**Computed change in volume per atom and distance to the site's neighbours, point defects in crystals that contain titanium**

Given: the change in volume per atom and distance to the site's neighbours of 11 point defects in crystals that contain titanium, as calculated with PET-OMAD-S in UPET.

```
crystal    crystal structure                      defect  change in volume (%)  mean distance to neighbours (Å)
TiWGe2                  Pmm2                    6.25% Ga                -0.095                            2.800
TiTaSi2                P-6m2  Ga-doped, cell of 36 atoms                 0.402                            2.798
TiNiSi2               Pmn2_1                    12.5% Hf                 1.253                            2.753
TiTa2Si2              P4/mbm  Sb-doped, cell of 30 atoms                 2.162                            2.709
TiAl4Cu               I4/mmm                    6.25% Ge                -0.548                            2.656
Zr2HfTiN4               P2/m                     6.25% S                 3.170                            2.415
LiTiO2                  R-3m                      25% Bi                13.788                            2.284
Ti4CN3                  R-3m                     8.33% O                 0.206                            2.175
Ti2SnC              P6_3/mmc                      25% Ta                 1.201                            2.173
Ti3AlC2             P6_3/mmc                    16.7% Mo                -1.164                            2.096
SrTiO3                  Amm2                    16.7% Nb                 1.600                            1.971
```

LiTiO2 with 25% Bi has the largest change in volume per atom in the table, 13.788 %. Ti3AlC2 with 16.7% Mo has the smallest change in volume per atom, -1.164 %. Sorting by distance to the site's neighbours does not sort the crystals by change in volume per atom in any clear way.